For 7 crystals that contain copper we ran revPBE+D3(BJ) calculations in CP2K. The table shows the resulting band gap, mean nearest-neighbour distance and density.

| crystal | band gap (eV) | mean nearest-neighbour distance (Å) | density (g/cm³) |
|---|---|---|---|
| CuIO4 (I-42m) | 0.00 | 1.913 | 4.8 |
| GaIn2Cu3Se6 (P-4m2) | 0.00 | 2.436 | 5.7 |
| CuSnO2 (P4mm) | 0.00 | 2.053 | 6.0 |
| Cu2O (Pn-3m) | 0.49 | 1.844 | 6.2 |
| GaInCu2O4 (P2/m) | 0.26 | 1.918 | 6.2 |
| CuBiSe2 (R-3m) | 0.00 | 2.709 | 8.4 |
| CuAuSn2 (P-3m1) | 0.00 | 2.672 | 10.2 |

CuBiSe2 comes out on top in mean nearest-neighbour distance, at 2.709 Å, while Cu2O sits at the bottom with 1.844 Å. If you compare pairs of crystals, the one with the larger band gap mostly has the smaller mean nearest-neighbour distance. Compare GaInCu2O4 with CuIO4: GaInCu2O4 has a larger band gap (0.26 eV versus 0.00 eV), and still its mean nearest-neighbour distance of 1.918 Å is larger than the 1.913 Å of CuIO4.